The table below lists the density of states near the Fermi level, Fermi velocity, density and mean nearest-neighbour distance of 7 crystals that contain silicon, which I calculated with r2SCAN in VASP 6.6.1.

<table>
<tr><th>crystal</th><th>structure</th><th>DOS within 0.2 eV of the Fermi level (states/eV per atom)</th><th>mean Fermi velocity (×10⁵ m/s)</th><th>density (g/cm³)</th><th>mean nearest-neighbour distance (Å)</th></tr>
<tr><td>PdSiAs</td><td>half-Heusler</td><td>0.50</td><td>7.2</td><td>6.5</td><td>2.5836</td></tr>
<tr><td>ZrTaSiGe</td><td>Pmmm</td><td>0.47</td><td>6.3</td><td>8.9</td><td>2.6753</td></tr>
<tr><td>GaSi</td><td>I-4m2</td><td>0.41</td><td>11.7</td><td>4.8</td><td>2.5818</td></tr>
<tr><td>ZrTaSiC</td><td>R3m</td><td>0.65</td><td>4.0</td><td>8.6</td><td>2.3505</td></tr>
<tr><td>HfSi</td><td>Cmcm</td><td>0.24</td><td>5.5</td><td>10.2</td><td>2.5554</td></tr>
<tr><td>WSiC2</td><td>R3m</td><td>0.38</td><td>3.5</td><td>8.4</td><td>1.9307</td></tr>
<tr><td>FeSi2</td><td>fluorite</td><td>0.84</td><td>4.3</td><td>4.9</td><td>2.3138</td></tr>
</table>

Sorting by Fermi velocity roughly sorts by mean nearest-neighbour distance too, since higher Fermi velocities tend to come with larger mean nearest-neighbour distances. GaSi and ZrTaSiGe go against this. GaSi has the higher Fermi velocity of the two, 11.7 ×10⁵ m/s compared with 6.3 ×10⁵ m/s, but its mean nearest-neighbour distance, 2.5818 Å, is smaller than the 2.6753 Å of ZrTaSiGe.